## Elastic constant C13 and transverse speed of sound for a set of crystals that contain lead

Each of the 10 crystals that contain lead in the table was calculated with MACE-MPA-0 using MACE, and the columns give their elastic constant C13 and transverse speed of sound.

```
crystal             C13 (GPa)  transverse speed of sound (km/s)
Sc2SnPbO6 (R3)             90                               3.0
BaAl2PbO6 (P4/mmm)         96                               2.7
Zr3Hf2Pb5O15 (R3m)         76                               2.5
La2TiPbO6 (R-3)            44                               2.4
Ge5Pb (P3m1)               35                               2.0
ZnCuPb2O6 (R3)             83                               2.0
SiGePbC (P3m1)             39                               1.7
MoPb2 (P6_422)             70                               1.6
ZnPbTe2 (R-3m)             35                               1.2
Ge3Sn2Pb3 (P3m1)           28                               0.9
```

Crystals with a higher elastic constant C13 tend to have a higher transverse speed of sound as well, although the trend is not without exceptions. The trend does not hold for MoPb2 and Ge5Pb. With 70 GPa, MoPb2 has the higher elastic constant C13 (against 35 GPa for Ge5Pb), but its transverse speed of sound is lower: 1.6 km/s against 2.0 km/s. The highest elastic constant C13 in the table belongs to BaAl2PbO6 (96 GPa), the lowest to Ge3Sn2Pb3 (28 GPa).

Whether each of these crystals can be made is a question these calculations do not answer, and some of them exist only on paper.